## Minimum direct gaps of crystals of two elements

The minimum direct gaps shown for the following 12 crystals of two elements were obtained by calculation, with LAK as the method and VASP as the code. These calculations start from structures that had already been relaxed with r2SCAN. The mean atomic mass is not a result of the calculations. It follows directly from the formula.

```
crystal	structure	mean atomic mass (u)	minimum direct gap (eV)
BiBr3	P6_3/m	112	3.5
ZnTe	wurtzite	96	2.1
InBr3	P6_3/m	89	2.9
ZrSe2	P4_2/nmc	83	1.0
PtO2	Pnnm	76	1.2
AlSb	wurtzite	74	1.5
CdS	wurtzite	72	2.0
Sn3N4	I-43d	59	0.9
BaO2	I4/mmm	56	2.8
BAs	zinc blende	43	3.6
GeO2	Pbcn	35	3.1
TiO2	P2_1/c	27	2.8
```

The minimum direct gap ranges from 0.9 eV for Sn3N4 to 3.6 eV for BAs. The mean atomic mass does not follow the minimum direct gap in any clear way across this set.